Calculated values of the maximum gap near the Fermi level and maximum shift of a host atom for 13 copper interstitials are collected in the table. The calculations used GFN1-xTB in tblite.

```
crystal    crystal structure                                                                       defect  max. gap near the Fermi level (eV)  max. shift of a host atom (Å)
GeC                   P6_3mc                                            Cu interstitial, cell of 33 atoms                                2.30                          0.326
SiC                   P6_3mc  Cu interstitial, +3.6% biaxial strain in the (0001) plane, cell of 33 atoms                                2.23                          0.092
BP                  wurtzite                                            Cu interstitial, cell of 37 atoms                                2.05                          0.144
AgBr               rock salt                                            Cu interstitial, cell of 33 atoms                                1.60                          0.254
Si4SnC5                 P3m1                                            Cu interstitial, cell of 31 atoms                                1.34                          0.139
WSeS                   P-3m1  Cu interstitial, +1.5% biaxial strain in the (0001) plane, cell of 25 atoms                                1.06                          0.183
ZrS2               CdI2 type  Cu interstitial, −4.5% biaxial strain in the (0001) plane, cell of 28 atoms                                0.66                          0.312
W3MoSe3S5               P3m1                                            Cu interstitial, cell of 37 atoms                                0.65                          0.478
W4Se7S                  P3m1                                            Cu interstitial, cell of 37 atoms                                0.54                          0.507
GeSiC2                   R3m                                            Cu interstitial, cell of 29 atoms                                0.54                          0.112
Ge                  P4_32_12                                            Cu interstitial, cell of 25 atoms                                0.41                          0.287
W2SeS3                  P3m1    Cu interstitial, +1% biaxial strain in the (0001) plane, cell of 25 atoms                                0.40                          0.354
Si2Ge                   Imm2                                            Cu interstitial, cell of 31 atoms                                0.24                          0.057
```

Of all the crystals listed, the Cu interstitial in W4Se7S has the largest maximum shift of a host atom (0.507 Å) and the Cu interstitial in Si2Ge the smallest (0.057 Å). For these crystals, the maximum shift of a host atom does not follow the maximum gap near the Fermi level in any clear way. A mean maximum shift of a host atom of 0.100 Å is found for the 4 crystals that contain silicon, and one of 0.316 Å for the others.